### Young's modulus and Poisson's ratio of crystals that contain lithium from calculation

Using the unnamed code with r2SCAN, the Young's modulus and Poisson's ratio were calculated for 9 crystals that contain lithium, and the table below presents them side by side.

```
crystal	structure	Young's modulus (GPa)	Poisson's ratio
LiMgC12	P6/mmm	300	0.207
Na2LiLu3Rh3Sb3	Imm2	128	0.288
Ba2LiRuO6	Fm-3m	127	0.279
Li2Zn2AsP	P-4m2	123	0.186
LiHf2	I4/mmm	74	0.244
Li2InPt	F-43m	67	0.361
Li4MgHg3	Im-3m	44	0.291
Li2CdPt	F-43m	40	0.410
CsLiWO4	F-43m	38	0.329
```

As a tendency, the crystals whose Young's modulus is higher show a lower Poisson's ratio, even if a few do not fit. Compare Na2LiLu3Rh3Sb3 with Li2Zn2AsP: Na2LiLu3Rh3Sb3 has the higher Young's modulus, 128 GPa against 123 GPa, while its Poisson's ratio of 0.288 is higher than the 0.186 of Li2Zn2AsP.